Listed here are 10 point defects in crystals that contain molybdenum with their distance to the site's neighbours, change in volume per atom and density of states near the Fermi level. The values come from calculations with r2SCAN+rVV10, run in the unnamed plane-wave code.

| crystal | crystal structure | defect | mean distance to neighbours (Å) | change in volume (%) | DOS within 0.4 eV of the Fermi level (states/eV per atom) |
|---|---|---|---|---|---|
| NbMoN2 | P-6m2 | W-doped, cell of 36 atoms | 2.14 | 0.05 | 0.55 |
| WMoN2 | P3m1 | B-doped, cell of 32 atoms | 2.17 | 0.64 | 0.32 |
| TaMoS4 | P-6m2 | Re-doped, cell of 24 atoms | 2.40 | −1.28 | 0.39 |
| MoP | WC type | In-doped, cell of 36 atoms | 2.59 | 2.06 | 0.37 |
| ReMo3S8 | Pmm2 | 6.25% Br | 2.64 | 1.34 | 0.34 |
| PtMo3 | Pm-3n | Ni-doped, cell of 32 atoms | 2.72 | −0.87 | 0.96 |
| Al5Mo | P6_322 | 25% Mn | 2.72 | −1.66 | 0.22 |
| ReMo3Te8 | Pmm2 | 12.5% Sb | 2.74 | −2.70 | 0.46 |
| TiNb2Mo3 | P4/mmm | Hf-doped, cell of 24 atoms | 2.80 | 0.64 | 1.07 |
| NbMoS4 | Cm | Bi-doped, cell of 36 atoms | 3.00 | 1.55 | 0.38 |

The density of states near the Fermi level gives little guide to the distance to the site's neighbours here. Hf-doped TiNb2Mo3 shows the highest density of states near the Fermi level in the table (1.07 states/eV per atom), while Al5Mo with 25% Mn shows the lowest (0.22 states/eV per atom).